### Computed maximum shift of a host atom and defect formation energy of selected tungsten vacancies in crystals that contain sulfur

For each of 8 tungsten vacancies in crystals that contain sulfur, the table lists the maximum shift of a host atom and defect formation energy. These are computed values, obtained with PBE+D3(BJ) as implemented in GPAW 26.7.0.

| crystal | crystal structure | defect | max. shift of a host atom (Å) | defect formation energy (eV) |
|---|---|---|---|---|
| WMoSe2S2 | P3m1 | W vacancy (next to 6 Se), cell of 35 atoms | 0.112 | 4.9 |
| W2SeS3 | P3m1 | W vacancy (next to 3 S and 3 Se), cell of 23 atoms | 0.119 | 5.4 |
| NbW3Se3S5 | Cm | W vacancy (next to 5 S and 1 Se), cell of 23 atoms | 0.437 | 5.7 |
| TaNbW2S8 | Imm2 | W vacancy, cell of 23 atoms | 0.432 | 6.0 |
| TaWSe2S2 | P-6m2 | W vacancy, cell of 23 atoms | 0.093 | 6.0 |
| TaWS4 | P-6m2 | W vacancy, cell of 23 atoms | 0.083 | 6.3 |
| WMoSeS3 | P3m1 | W vacancy (site 1 of 2), cell of 35 atoms | 0.080 | 6.4 |
| WMoS4 | P-6m2 | W vacancy, cell of 23 atoms | 0.078 | 6.4 |

As a rule, the maximum shift of a host atom is smaller where the defect formation energy is higher, though the rule is not strict. One exception is the W vacancy in NbW3Se3S5. Its defect formation energy is higher than that of the W vacancy in WMoSe2S2 (5.7 eV against 4.9 eV), and still its maximum shift of a host atom, at 0.437 Å, is larger than that of the W vacancy in WMoSe2S2, at 0.112 Å. The mean maximum shift of a host atom is 0.090 Å for the 3 crystals that contain molybdenum and 0.233 Å for all others. The defects are neutral, and their energies are for atoms exchanged with the pure elements.